## A computational survey of substitution energy and maximum gap near the Fermi level in hafnium-doped crystals that contain oxygen

I calculated the substitution energy and maximum gap near the Fermi level of 13 hafnium-doped crystals that contain oxygen with PBE in Quantum ESPRESSO 7.5 and list the results in the table below.

```
crystal,crystal structure,defect,substitution energy (eV),max. gap near the Fermi level (eV)
TiO2,P4_2/mnm,"Hf-doped, cell of 24 atoms",-1.2,1.93
Ba2ZrTiO6,P4mm,"Hf-doped, cell of 40 atoms",-0.4,2.39
ZrO2,P4_2/nmc,"Hf-doped, cell of 24 atoms",-0.3,4.10
ZrTiSn2O6,R3m,"Hf-doped, cell of 40 atoms",-0.3,2.17
LiTaO3,R3c,"Hf-doped, cell of 40 atoms",1.1,3.66
Zr2SeO3,Pmm2,"Hf-doped, cell of 24 atoms",-0.2,1.38
La2O3,P-3m1,"Hf-doped, cell of 30 atoms",2.0,3.77
SrTi2PbO6,I4mm,"Hf-doped, cell of 30 atoms",-0.9,2.02
ZrTiO4,I-4m2,"Hf-doped, cell of 30 atoms",-0.4,2.22
LuYO3,P3m1,"Hf-doped, cell of 30 atoms",2.3,4.17
SrSnO3,cubic perovskite,"Hf-doped, cell of 40 atoms",-6.3,1.75
LiNbO3,R3c,"Hf-doped, cell of 40 atoms",0.5,3.46
MgAlGaO4,R3m,"Hf-doped, cell of 28 atoms",-1.7,1.57
```

As a rule, though not without exceptions, the crystals with a higher substitution energy are also those whose maximum gap near the Fermi level is larger. An exception is found for Hf-doped Zr2SeO3 and Hf-doped SrTi2PbO6: the substitution energy of Hf-doped Zr2SeO3 is higher (-0.2 eV against -0.9 eV), yet its maximum gap near the Fermi level is smaller (1.38 eV against 2.02 eV). Hf-doped LuYO3 shows the largest maximum gap near the Fermi level in the table, 4.17 eV, while Hf-doped Zr2SeO3 shows the smallest, 1.38 eV.